A table of mean nearest-neighbour distance and density for crystals of three elements

For 10 crystals of three elements, the following table gives the mean nearest-neighbour distance and density as calculated with PBEsol in the unnamed code. The mean atomic mass is fixed by the formula, so it is not a calculated result like the rest.

```
crystal,structure,mean nearest-neighbour distance (Å),density (g/cm³),mean atomic mass (u)
In2SbP,P-4m2,2.642,5.331,95.6
GaIn3P4,P3m1,2.472,4.644,67.3
Ga4InP5,R3m,2.368,4.312,54.9
CeSnO4,R-3m,2.241,7.363,53.8
Ta2CN,Cmc2_1,2.224,14.728,97.0
AlBAs2,P3m1,2.207,4.336,46.9
BaTaO3,cubic perovskite,2.203,9.022,73.3
Cd5NiO6,P31m,2.060,6.539,59.7
CaTiO3,I4/mcm,2.034,4.085,27.2
SiGe3C4,Cm,1.930,5.316,36.8
```

The density and the mean atomic mass mostly go up together in this table: a higher density usually comes with a higher mean atomic mass. CeSnO4 goes against this: its density is higher than that of GaIn3P4 (7.363 g/cm³ against 4.644 g/cm³), yet its mean atomic mass is lower (53.8 u against 67.3 u). The heavier atoms of GaIn3P4 would suggest a higher density, yet it is less dense than CeSnO4. The explanation lies in the volume per atom: 24.05 Å³ for GaIn3P4 and 12.13 Å³ for CeSnO4. As density is mean atomic mass over volume per atom, the larger volume decides the outcome. The density ranges from 4.085 g/cm³ for CaTiO3 up to 14.728 g/cm³ for Ta2CN. With density values of 5.331 g/cm³ and 5.316 g/cm³, In2SbP and SiGe3C4 are hard to tell apart, but their mean atomic mass of 95.6 u and 36.8 u sets them clearly apart.